## Crystals that contain cadmium: minimum direct gap and effective electron mass

For 7 crystals that contain cadmium I calculated the minimum direct gap and effective electron mass with PW91, using GPAW, and collected the results below. Structures: relaxed earlier with PBEsol, then used as they were. The mean atomic mass is simply taken from each formula and isn't part of the calculated results.

| crystal | mean atomic mass (u) | minimum direct gap (eV) | electron mass (mₑ) |
|---|---|---|---|
| Cd3PbTe2Se2 (Cm) | 119.70 | 1.264 | 0.228 |
| ZnCd2Te3 (Imm2) | 112.17 | 0.828 | 0.069 |
| Cd4SeS3 (P-43m) | 78.10 | 0.923 | 0.102 |
| BeCd3Se2S2 (P3m1) | 71.04 | 0.922 | 0.132 |
| Mg4ZnCdAs4 (Pm) | 57.47 | 0.549 | 0.056 |
| Sr3CdF8 (C2/m) | 43.94 | 5.121 | 0.664 |
| Al2CdS4 (I-4) | 42.09 | 2.994 | 0.278 |

Sr3CdF8 has the largest effective electron mass in the table at 0.664 mₑ, and Mg4ZnCdAs4 the smallest at 0.056 mₑ. On the whole, minimum direct gap goes up with effective electron mass: where the effective electron mass is larger, the minimum direct gap tends to be larger too. Compare BeCd3Se2S2 and Cd4SeS3: BeCd3Se2S2 has an effective electron mass of 0.132 mₑ and Cd4SeS3 one of 0.102 mₑ, so BeCd3Se2S2 has the larger effective electron mass. Its minimum direct gap is smaller, though: 0.922 eV for BeCd3Se2S2, 0.923 eV for Cd4SeS3.

Calculations like these don't tell us whether all of these crystals can actually be made. Some of them exist only on paper.